This screening covers 6 point defects in crystals that contain copper. For each crystal, the density of states near the Fermi level and maximum atomic spin moment were computed at the r2SCAN+rVV10 level using the unnamed plane-wave code. The crystal structures were relaxed beforehand with r2SCAN.

```json
[
  {"crystal": "TiAlCu2", "crystal structure": "Heusler", "defect": "Mn-doped, cell of 32 atoms", "DOS within 0.4 eV of the Fermi level (states/eV per atom)": 0.37, "max. spin moment of an atom (μB)": 3.968},
  {"crystal": "CuAsS", "crystal structure": "Pnma", "defect": "Fe-doped, cell of 24 atoms", "DOS within 0.4 eV of the Fermi level (states/eV per atom)": 0.10, "max. spin moment of an atom (μB)": 2.730},
  {"crystal": "Cu3Sn", "crystal structure": "P6_3/mmc", "defect": "8.33% Mn", "DOS within 0.4 eV of the Fermi level (states/eV per atom)": 0.27, "max. spin moment of an atom (μB)": 3.838},
  {"crystal": "CoCu2Ag", "crystal structure": "P3m1", "defect": "11.1% Fe", "DOS within 0.4 eV of the Fermi level (states/eV per atom)": 0.45, "max. spin moment of an atom (μB)": 3.163},
  {"crystal": "AlCu3Pt4", "crystal structure": "I4/mmm", "defect": "Co-doped, cell of 32 atoms", "DOS within 0.4 eV of the Fermi level (states/eV per atom)": 0.40, "max. spin moment of an atom (μB)": 2.004},
  {"crystal": "Sr2FeCuSO3", "crystal structure": "P4/nmm", "defect": "12.5% Y", "DOS within 0.4 eV of the Fermi level (states/eV per atom)": 0.18, "max. spin moment of an atom (μB)": 3.855}
]
```

No clear trend links the density of states near the Fermi level to the maximum atomic spin moment here. Of all crystals listed, Mn-doped TiAlCu2 has the largest maximum atomic spin moment (3.968 μB). Co-doped AlCu3Pt4 has the smallest maximum atomic spin moment (2.004 μB).